For 8 crystals of space group R32, the table gives the formation energy and band gap as calculated with PBEsol in SIESTA.

| crystal | formation energy (eV/atom) | band gap (eV) |
|---|---|---|
| Sr3CaSi8 | -0.45 | 0.00 |
| Li3GaO3 | -1.75 | 2.03 |
| Ba3SrSi8 | -0.49 | 0.00 |
| ScBiO3 | -2.49 | 2.15 |
| Lu2YScO6 | -3.48 | 2.91 |
| BaZrAl2O6 | -3.06 | 3.02 |
| InAg5 | -0.05 | 0.00 |
| Ga3InB4O12 | -2.15 | 2.41 |

InAg5 shows the highest formation energy in the table, at -0.05 eV/atom, while Lu2YScO6 has the lowest, at -3.48 eV/atom. Most crystals that have a higher formation energy show a smaller band gap. Compare BaZrAl2O6 with Lu2YScO6: BaZrAl2O6 has the higher formation energy, -3.06 eV/atom against -3.48 eV/atom, while its band gap of 3.02 eV is larger than the 2.91 eV of Lu2YScO6. For the 5 crystals that contain oxygen, the mean formation energy is -2.59 eV/atom. For all others it is -0.33 eV/atom.